Calculations with PBE, run in GPAW 26.7.0, supplied the maximum atomic spin moments of the 10 crystals that contain zinc collected in the table below. These calculations started from structures already relaxed with PBEsol. The mean atomic mass does not come from the calculations at all but simply from the composition in the formula.

| crystal | structure | mean atomic mass (u) | max. spin moment of an atom (μB) |
|---|---|---|---|
| NbZn2Ni9 | P4/mmm | 62.66 | 0.375 |
| CeZnSbO | P4/nmm | 85.81 | 0.816 |
| Mn3ZnN | Pm-3m | 48.84 | 1.272 |
| ZnCd2NiF8 | Immm | 41.74 | 1.707 |
| NbZn2Fe | P4/mmm | 69.88 | 2.385 |
| Mn2ZnAu | P4/mmm | 93.06 | 3.349 |
| Sr2Mn2ZnBi3 | I4mm | 122.18 | 3.460 |
| MnZnTe2 | Pmmm | 93.88 | 3.833 |
| MnZnTe2 | P-4m2 | 93.88 | 3.995 |
| MnZnCd2Te4 | Cm | 106.94 | 4.111 |

There is a general trend linking the two properties. Crystals whose mean atomic mass is higher mostly have a maximum atomic spin moment that is larger too. The trend does not always hold. NbZn2Ni9 has a higher mean atomic mass than ZnCd2NiF8 (62.66 u against 41.74 u), yet its maximum atomic spin moment is smaller: 0.375 μB compared with 1.707 μB. A second exception involves Sr2Mn2ZnBi3 and MnZnTe2 (P-4m2): Sr2Mn2ZnBi3 has the higher mean atomic mass, 122.18 u against 93.88 u, yet its maximum atomic spin moment is smaller, at 3.460 μB compared with 3.995 μB for MnZnTe2 (P-4m2). The maximum atomic spin moment spans a range from 0.375 μB for NbZn2Ni9 up to 4.111 μB for MnZnCd2Te4.